Results for point defects in crystals that contain germanium: change in volume per atom, distance to the site's neighbours and maximum gap near the Fermi level

We calculated change in volume per atom, distance to the site's neighbours and maximum gap near the Fermi level for 10 point defects in crystals that contain germanium with PBE in VASP, and the results are collected in the table below.

| crystal | crystal structure | defect | change in volume (%) | mean distance to neighbours (Å) | max. gap near the Fermi level (eV) |
|---|---|---|---|---|---|
| GeSnTeSe | R3m | 14.3% Br | 1.208 | 3.167 | 0.5 |
| Si2GeN4 | Cc | Se-doped, cell of 28 atoms | 6.784 | 2.293 | 1.4 |
| Zn2GeSnO6 | R3 | Si-doped, cell of 40 atoms | -1.442 | 1.850 | 1.3 |
| ZrGeO4 | Pmn2_1 | Ta-doped, cell of 24 atoms | 0.407 | 2.014 | 1.5 |
| MgZnGe2O6 | R3 | In-doped, cell of 40 atoms | 3.574 | 2.209 | 2.2 |
| Mg2GeSnN4 | Pc | 12.5% C | 2.050 | 2.158 | 0.9 |
| GeC7 | P-43m | Si-doped, cell of 64 atoms | -0.505 | 1.767 | 2.4 |
| GeS | R3m | 6.25% Sb, −3% biaxial strain in the (0001) plane | 7.161 | 2.738 | 0.2 |
| Si9Ge | Cm | Ga-doped, cell of 30 atoms | 0.532 | 2.408 | 0.6 |
| Si2GeSn3N8 | Pm | Ce-doped, cell of 28 atoms | 1.119 | 2.234 | 1.1 |

In most cases a larger maximum gap near the Fermi level goes along with a smaller distance to the site's neighbours. The trend breaks for Se-doped Si2GeN4 and Mg2GeSnN4 with 12.5% C. With 1.4 eV against 0.9 eV, the maximum gap near the Fermi level of Se-doped Si2GeN4 is larger, while its distance to the site's neighbours of 2.293 Å is larger than the 2.158 Å of Mg2GeSnN4 with 12.5% C. Another exception is In-doped MgZnGe2O6 compared with Si-doped Zn2GeSnO6. In-doped MgZnGe2O6 has the larger maximum gap near the Fermi level (2.2 eV against 1.3 eV), yet its distance to the site's neighbours of 2.209 Å is larger than the 1.850 Å of Si-doped Zn2GeSnO6. If we split the table, the 3 crystals that contain oxygen come to 1.7 eV on average for maximum gap near the Fermi level, and the remaining ones to 1.0 eV. Si-doped GeC7 comes out on top for maximum gap near the Fermi level with 2.4 eV, while GeS with 6.25% Sb sits at the bottom with 0.2 eV.